Memo on work function, density of states near the Fermi level and surface energy of films with (110) faces

The work function, density of states near the Fermi level and surface energy of 12 films with (110) faces are tabulated below. I obtained them from calculations with PBE, carried out in VASP 6.6.1.

```
crystal,crystal structure,film,work function (eV),DOS within 0.2 eV of the Fermi level (states/eV per atom),surface energy (J/m²)
ZnRuB4(110),Pmm2,9.8 Å,4.3,0.252,0.924
CdTe(110),rock salt,12.9 Å,4.9,0.311,0.277
Au(110),bcc,4.7 Å,5.3,0.341,0.771
LuInCu2(110),Heusler,9.3 Å,3.9,0.522,1.201
MoGe2(110),I4/mmm,11.8 Å,4.3,0.684,1.656
Nb2WMo2(110),C2/m,8.5 Å,4.1,0.845,2.829
YAu(110),CsCl type,7.6 Å,3.3,0.857,0.964
Ti3CoPd2Ge3(110),Amm2,3.5 Å,4.2,0.934,1.713
ScGa(110),CsCl type,4.7 Å,3.6,1.060,1.153
CuPt(110),P4/mmm,3.9 Å,5.3,1.111,1.798
NiCu(110),C2/m,9.6 Å,4.4,1.188,2.013
NiPd(110),P4/mmm,5.8 Å,4.9,1.685,1.700
```

Knowing the surface energy of a crystal in this set tells me little about its work function.